Calculated degree of spin polarisation near the Fermi level and net spin moment per atom of crystals that contain chromium

The following values of degree of spin polarisation near the Fermi level and net spin moment per atom were calculated for 6 crystals that contain chromium with PBEsol, using Quantum ESPRESSO 7.5. The mean atomic mass is derived from the formula of each crystal and is not a calculated quantity.

```
crystal  structure  degree of spin polarisation (%)  mean atomic mass (u)  net moment per atom (μB)
CrCoSb4       P2/m                            49.61                 99.66                     0.314
Ta2CrC2       R-3m                            62.02                 87.58                     0.269
TiCrSe2      P-3m1                            14.09                 64.45                     0.874
TaCrC2        R-3m                            27.40                 64.24                     0.403
MnCrF4        Cmmm                           100.00                 30.49                     0.167
TiCr3O6         R3                           100.00                 29.98                     0.200
```

In most cases, a higher degree of spin polarisation near the Fermi level goes with a smaller net spin moment per atom.